**Computed formation energy and mean nearest-neighbour distance across crystals that contain tellurium**

Calculated formation energy and mean nearest-neighbour distance for 10 crystals that contain tellurium (PBE+D3(BJ), VASP 6.6.1).

| crystal | structure | formation energy (eV/atom) | mean nearest-neighbour distance (Å) |
|---|---|---|---|
| Zr2HfTaTe8 | P2/m | -0.71 | 2.8495 |
| GaInTe2 | P-3m1 | -0.26 | 2.6963 |
| YInTe2Cl2 | Pc | -1.26 | 2.6778 |
| Hf6Te5SeS6 | P31m | -1.27 | 2.6570 |
| NaGaTeSe | P-6m2 | -0.16 | 2.6482 |
| W2TeSe3 | Pmm2 | -0.42 | 2.5670 |
| PdPtTe2SeS | Pm | -0.36 | 2.5423 |
| MoTeS | P6_3mc | -0.60 | 2.5154 |
| Nb2Mo2Te3Se2S3 | Pm | -0.74 | 2.5109 |
| Al8Te3Se3S2 | P3m1 | -0.53 | 2.4945 |

Sorting by mean nearest-neighbour distance does not put the formation energy in any recognisable order. NaGaTeSe has the highest formation energy, at -0.16 eV/atom. Hf6Te5SeS6 has the lowest, at -1.27 eV/atom. Hf6Te5SeS6 and NaGaTeSe have nearly the same mean nearest-neighbour distance (2.6570 Å and 2.6482 Å) but clearly different formation energies (-1.27 eV/atom and -0.16 eV/atom).